## Crystals of space group I-4m2 that contain carbon compared by formation energy and lattice parameter a

For 10 crystals of space group I-4m2 that contain carbon, the formation energy and lattice parameter a were calculated with PBEsol in the unnamed plane-wave code. The results are listed in the table below.

| crystal | formation energy (eV/atom) | a (Å) |
|---|---|---|
| Ge2SnPb2C | 0.7068 | 4.155 |
| Ta2Ge2SnC | 0.2998 | 3.817 |
| HfSi4C5 | -0.1239 | 3.161 |
| Si4GeC5 | -0.1389 | 3.111 |
| TaNb2VC4 | -0.5803 | 4.386 |
| HfTaNb2C4 | -0.7515 | 4.486 |
| TiTa2NbC4 | -0.7749 | 4.410 |
| Hf4CN2 | -1.3702 | 4.521 |
| Zr4CN2 | -1.3929 | 4.577 |
| Ti4CN2 | -1.4387 | 4.207 |

The formation energy ranges from -1.4387 eV/atom for Ti4CN2 to 0.7068 eV/atom for Ge2SnPb2C. With some exceptions, the crystals with larger lattice parameters a are those with lower formation energies. Ge2SnPb2C and Si4GeC5 run against this tendency. Although the lattice parameter a of Ge2SnPb2C is larger, 4.155 Å as against 3.111 Å, its formation energy (0.7068 eV/atom) is higher than that of Si4GeC5 (-0.1389 eV/atom). The tendency is also broken by HfTaNb2C4 and Ti4CN2. Although the lattice parameter a of HfTaNb2C4 is larger, at 4.486 Å against 4.207 Å, its formation energy of -0.7515 eV/atom is higher than the -1.4387 eV/atom of Ti4CN2. Although the lattice parameter a of Ge2SnPb2C (4.155 Å) is close to that of Ti4CN2 (4.207 Å), the formation energy of Ge2SnPb2C is 0.7068 eV/atom, clearly different from the -1.4387 eV/atom of Ti4CN2. Averaged over the 3 crystals that contain germanium, the formation energy is 0.2892 eV/atom, compared with -0.9189 eV/atom for the rest.